### Band gap, effective electron mass and volume per atom of crystals that contain oxygen

The following 16 crystals that contain oxygen were calculated with PBEsol in SIESTA 5.4.2, and the table reports their band gap, effective electron mass and volume per atom.

<table>
<tr><th>crystal</th><th>band gap (eV)</th><th>electron mass (mₑ)</th><th>volume per atom (Å³)</th></tr>
<tr><td>Li6SbAsO8 (P2)</td><td>2.80</td><td>0.58</td><td>9.2</td></tr>
<tr><td>MgZn2Be2O5 (Cm)</td><td>2.36</td><td>0.34</td><td>9.6</td></tr>
<tr><td>HfSi2SnO8 (P-1)</td><td>2.36</td><td>0.38</td><td>10.0</td></tr>
<tr><td>HfO2 (fluorite)</td><td>3.74</td><td>0.84</td><td>10.7</td></tr>
<tr><td>LaAl2BiO6 (Fm-3m)</td><td>2.14</td><td>0.24</td><td>10.7</td></tr>
<tr><td>LiSnBO4 (I-4)</td><td>2.65</td><td>0.55</td><td>11.2</td></tr>
<tr><td>TiSnO4 (Pnc2)</td><td>2.72</td><td>1.00</td><td>11.3</td></tr>
<tr><td>YOF (R-3m)</td><td>4.96</td><td>1.30</td><td>13.0</td></tr>
<tr><td>Sc2GeSnO7 (Cm)</td><td>3.16</td><td>0.50</td><td>13.4</td></tr>
<tr><td>BaSrHf2O6 (P4/mmm)</td><td>3.55</td><td>0.45</td><td>14.1</td></tr>
<tr><td>BaCaZr2O6 (P4/mmm)</td><td>3.12</td><td>0.48</td><td>14.2</td></tr>
<tr><td>Sr2LaTaO6 (R-3)</td><td>3.57</td><td>0.66</td><td>15.1</td></tr>
<tr><td>Ta2O5 (Pbam)</td><td>2.91</td><td>0.68</td><td>16.9</td></tr>
<tr><td>SiO2 (P6_3/mmc)</td><td>6.06</td><td>2.07</td><td>17.4</td></tr>
<tr><td>Tl3AsO3 (R3m)</td><td>1.24</td><td>0.52</td><td>19.9</td></tr>
<tr><td>SnO2 (P6_3/mmc)</td><td>0.99</td><td>0.21</td><td>29.7</td></tr>
</table>

In general, the effective electron mass rises with the band gap, though not in every case. The trend does not hold for BaSrHf2O6 and TiSnO4. Although the band gap of BaSrHf2O6 is larger (3.55 eV compared with 2.72 eV), its effective electron mass of 0.45 mₑ is smaller than the 1.00 mₑ of TiSnO4.